The work function, density of states near the Fermi level, surface energy and mean nearest-neighbour distance of 16 films with (10-11) faces are given below. Each value is a calculated result. The calculations used PBEsol in the unnamed plane-wave code.

<table>
<tr><th>crystal</th><th>crystal structure</th><th>film</th><th>work function (eV)</th><th>DOS within 0.2 eV of the Fermi level (states/eV per atom)</th><th>surface energy (J/m²)</th><th>mean nearest-neighbour distance (Å)</th></tr>
<tr><td>GeSb2Te4(10-11)</td><td>R-3m</td><td>7.3 Å</td><td>4.9</td><td>0.66</td><td>0.34</td><td>2.82</td></tr>
<tr><td>In3Au2Sn(10-11)</td><td>R-3m</td><td>4.0 Å</td><td>4.1</td><td>0.59</td><td>0.73</td><td>2.78</td></tr>
<tr><td>Fe2Ni3(10-11)</td><td>R-3m</td><td>8.5 Å</td><td>4.7</td><td>1.08</td><td>2.78</td><td>2.40</td></tr>
<tr><td>Ni2Cu3(10-11)</td><td>R-3m</td><td>8.6 Å</td><td>4.8</td><td>0.89</td><td>2.31</td><td>2.42</td></tr>
<tr><td>ZrB2(10-11)</td><td>P6/mmm</td><td>8.6 Å</td><td>4.2</td><td>0.25</td><td>3.16</td><td>2.00</td></tr>
<tr><td>Ti3Sn(10-11)</td><td>P6_3/mmc</td><td>6.9 Å</td><td>3.5</td><td>1.46</td><td>2.05</td><td>2.68</td></tr>
<tr><td>ThCu2(10-11)</td><td>P6/mmm</td><td>10.1 Å</td><td>3.2</td><td>0.83</td><td>1.35</td><td>2.61</td></tr>
<tr><td>Ag(10-11)</td><td>P6_3/mmc</td><td>4.2 Å</td><td>4.7</td><td>0.29</td><td>1.07</td><td>2.80</td></tr>
<tr><td>Ta2N(10-11)</td><td>P-31m</td><td>13.4 Å</td><td>3.7</td><td>0.54</td><td>3.18</td><td>2.10</td></tr>
<tr><td>Ag4Te3(10-11)</td><td>R-3m</td><td>7.2 Å</td><td>5.1</td><td>0.46</td><td>0.25</td><td>2.67</td></tr>
<tr><td>HfB2(10-11)</td><td>P6/mmm</td><td>10.6 Å</td><td>4.3</td><td>0.25</td><td>3.30</td><td>2.00</td></tr>
<tr><td>ZrO(10-11)</td><td>P-62m</td><td>10.4 Å</td><td>3.2</td><td>0.27</td><td>1.72</td><td>2.12</td></tr>
<tr><td>CoRh(10-11)</td><td>R-3m</td><td>9.0 Å</td><td>4.9</td><td>1.46</td><td>2.53</td><td>2.46</td></tr>
<tr><td>Sn4As3(10-11)</td><td>R-3m</td><td>10.6 Å</td><td>4.5</td><td>0.40</td><td>0.58</td><td>2.74</td></tr>
<tr><td>AlGaFe3(10-11)</td><td>R-3m</td><td>4.2 Å</td><td>4.5</td><td>0.89</td><td>2.07</td><td>2.38</td></tr>
<tr><td>Ir3W(10-11)</td><td>P6_3/mmc</td><td>16.1 Å</td><td>5.0</td><td>0.73</td><td>3.68</td><td>2.65</td></tr>
</table>

- Ir3W(10-11) has the highest surface energy in the table, at 3.68 J/m². Ag4Te3(10-11) has the lowest, at 0.25 J/m².
- Crystals with a higher surface energy mostly have a smaller mean nearest-neighbour distance. This is a tendency, not a strict rule.
- An exception: Ir3W(10-11) has a surface energy of 3.68 J/m², above the 1.72 J/m² of ZrO(10-11). Its mean nearest-neighbour distance, 2.65 Å, is larger than the 2.12 Å of ZrO(10-11).
- Consider the 3 crystals that contain tin. On average their surface energy is 1.12 J/m². The other crystals average 2.13 J/m².